**Calculated densities of states near the Fermi level of crystals of space group Pm-3m**

Here we give the densities of states near the Fermi level of 7 crystals of space group Pm-3m. The values come from r2SCAN calculations in Quantum ESPRESSO 7.5. We did not relax the structures again. They had been relaxed with PBEsol before. Note one point about the mean atomic mass. It is taken from the formula, not calculated.

```
crystal  DOS within 0.2 eV of the Fermi level (states/eV per atom)  mean atomic mass (u)
AlFe3C                                                         0.6                  41.3
Fe3NiN                                                         0.6                  48.0
Mn3NiN                                                         0.5                  47.5
Si                                                             0.4                  28.1
Al3NiN                                                         0.2                  30.7
LaB6                                                           0.1                  29.1
Hg3NF3                                                         0.1                  96.1
```

For these crystals, the density of states near the Fermi level and the mean atomic mass do not seem to be related.